What follows is a table of minimum direct gaps for 8 crystals that contain oxygen, computed with CP2K at the optB88-vdW level. The geometries come from an earlier relaxation with PBE and were kept as they were for the present calculations. No calculation is needed for the mean atomic mass, which is obtained from the composition given by the formula.

| crystal | structure | mean atomic mass (u) | minimum direct gap (eV) |
|---|---|---|---|
| Zn2GeSnO6 | R3 | 42 | 1.778 |
| ZrTiSn2O6 | Pmm2 | 47 | 1.696 |
| KLaPdO3 | C2/m | 55 | 0.820 |
| Al2O3 | Pna2_1 | 20 | 4.925 |
| GeO2 | P4_12_12 | 35 | 3.040 |
| Ti4SN4O | Cm | 30 | 1.923 |
| In2O3 | Ia-3 | 56 | 0.909 |
| Ba2ZnMoO6 | Fm-3m | 53 | 2.348 |

As a rule, though not without exceptions, the crystals whose minimum direct gap is larger are those whose mean atomic mass is lower. One departure from this trend is Ba2ZnMoO6: its minimum direct gap of 2.348 eV is larger than that of Zn2GeSnO6 (1.778 eV), yet its mean atomic mass, 53 u, is higher than the 42 u of Zn2GeSnO6. The minimum direct gap ranges from 0.820 eV for KLaPdO3 up to 4.925 eV for Al2O3.